Each row gives one of 16 crystals of space group C2/m. The columns hold the bulk modulus, shear modulus and formation energy, as calculated with PET-OMAD-S in UPET.

| crystal | bulk modulus (GPa) | shear modulus (GPa) | formation energy (eV/atom) |
|---|---|---|---|
| Ge4C | 92.1 | 55.49 | 0.3439 |
| Cu2AgSn2 | 81.0 | 14.25 | 0.0545 |
| MgAl4 | 71.2 | 32.43 | 0.0226 |
| AgAu6 | 150.3 | 23.67 | -0.0189 |
| RbYAl8 | 56.1 | 22.71 | -0.0445 |
| Ta6SiC5 | 270.5 | 148.49 | -0.4030 |
| AlGa2Cu3S6 | 75.4 | 20.94 | -0.4997 |
| Pb6TeSe2S3 | 48.4 | 20.87 | -0.5007 |
| WMoSi4 | 208.2 | 163.64 | -0.5225 |
| Pb7SeS6 | 52.6 | 24.89 | -0.5454 |
| Y2C3N6 | 105.0 | 45.05 | -0.8806 |
| Mg5Te3Se2 | 54.1 | 34.22 | -0.9832 |
| Sc2Al3GaN6 | 218.1 | 153.17 | -1.3620 |
| Y6GaInN8 | 164.3 | 75.42 | -1.3832 |
| Ti3CN2 | 272.4 | 183.50 | -1.6678 |
| Sc5Al2N7 | 211.1 | 155.88 | -1.8232 |

In this table, the bulk modulus tends to be higher where the shear modulus is higher. Pb7SeS6 has a higher shear modulus than Cu2AgSn2, at 24.89 GPa against 14.25 GPa. Yet its bulk modulus is lower, at 52.6 GPa against 81.0 GPa.

Likewise, WMoSi4 has a higher shear modulus than Ta6SiC5, at 163.64 GPa compared with 148.49 GPa. Its bulk modulus of 208.2 GPa is nevertheless lower than the 270.5 GPa of Ta6SiC5. Averaged over the 5 crystals that contain nitrogen, the shear modulus is 122.60 GPa. Averaged over all others, it is 51.05 GPa. The shear modulus is highest for Ti3CN2, with 183.50 GPa. It is lowest for Cu2AgSn2, with 14.25 GPa. Not every crystal here is known to be makeable. Some of them exist only as calculations.